# Product of resistivity and mean free path, density and electron–phonon coupling constant calculated for crystals of space group P4/nmm

Using the unnamed code, we computed the product of resistivity and mean free path, density and electron–phonon coupling constant of 11 crystals of space group P4/nmm at the PBEsol level. The results are listed in the table.

\begin{tabular}{lrrr}
\hline
crystal & resistivity × mean free path (×10⁻¹⁶ Ω m²) & density (g/cm³) & electron–phonon coupling λ \\
\hline
TiRuGe & 20.545 & 7.8 & 0.32 \\
ScHfSn & 19.174 & 8.4 & 0.35 \\
TiCd & 14.324 & 7.3 & 0.39 \\
HfNbN & 12.313 & 11.5 & 0.51 \\
TiCuMo & 11.157 & 8.1 & 0.26 \\
WMo & 7.599 & 15.0 & 0.35 \\
InCu2 & 6.902 & 8.8 & 0.35 \\
PtRu & 5.527 & 17.4 & 0.44 \\
PdRu & 5.238 & 12.3 & 0.47 \\
NiRu & 4.556 & 11.1 & 0.40 \\
IrRu & 4.183 & 17.8 & 0.53 \\
\hline
\end{tabular}

Values of the electron–phonon coupling constant span the interval between 0.26, found for TiCuMo, and 0.53, found for IrRu. The density and the electron–phonon coupling constant are positively correlated: where the density is higher, the electron–phonon coupling constant is usually larger too. Comparing WMo and NiRu shows a deviation from this behaviour, since WMo combines a higher density (15.0 g/cm³ against 11.1 g/cm³) with an electron–phonon coupling constant that is smaller (0.35 against 0.40). The same kind of exception also holds for ScHfSn and TiCd, where the density of ScHfSn (8.4 g/cm³) is higher than that of TiCd (7.3 g/cm³), although the electron–phonon coupling constant of ScHfSn (0.35) is smaller than the 0.39 of TiCd. For the 3 crystals that contain titanium, we obtain a mean electron–phonon coupling constant of 0.32, while the rest average 0.42.